**A table of change in volume per atom and density of states near the Fermi level for point defects in crystals that contain silicon**

The table lists the change in volume per atom and density of states near the Fermi level of 11 point defects in crystals that contain silicon, calculated with PBE in GPAW.

| crystal | crystal structure | defect | change in volume (%) | DOS within 0.4 eV of the Fermi level (states/eV per atom) |
|---|---|---|---|---|
| NiPt3Si4 | Pm | 16.7% Ga | 1.615 | 0.364 |
| Cr3Si | Pm-3n | 12.5% Ga | 0.668 | 0.712 |
| ZrNbSi2 | Pmc2_1 | 25% Sc | -0.229 | 0.452 |
| Si3C | P-4m2 | 8.33% P | -0.092 | 0.152 |
| FeCoSi4 | R-3m | Zn-doped, cell of 24 atoms | 2.241 | 0.446 |
| Si2GeC | R3m | Al-doped, cell of 28 atoms | 0.745 | 0.182 |
| Si3Ge4C | Pm | 6.25% Sb | 1.851 | 0.173 |
| NbReSi | P-62m | As-doped, cell of 27 atoms | 1.370 | 0.512 |
| Si4GeC3 | Amm2 | 8.33% B | 1.326 | 0.092 |
| NbSi2 | P6_222 | 16.7% As | 1.847 | 0.318 |
| Ta5Si3 | I4/mcm | 8.33% Ge | 0.413 | 0.369 |

The density of states near the Fermi level ranges from 0.092 states/eV per atom for Si4GeC3 with 8.33% B to 0.712 states/eV per atom for Cr3Si with 12.5% Ga. Across the table, the change in volume per atom varies without evident dependence on the density of states near the Fermi level. Crystals that contain carbon, 4 in number, average 0.150 states/eV per atom in density of states near the Fermi level, while the remainder average 0.453 states/eV per atom. The density of states near the Fermi level is 0.452 states/eV per atom for ZrNbSi2 with 25% Sc and 0.446 states/eV per atom for Zn-doped FeCoSi4, nearly equal, whereas the change in volume per atom is clearly different at -0.229 % and 2.241 % respectively.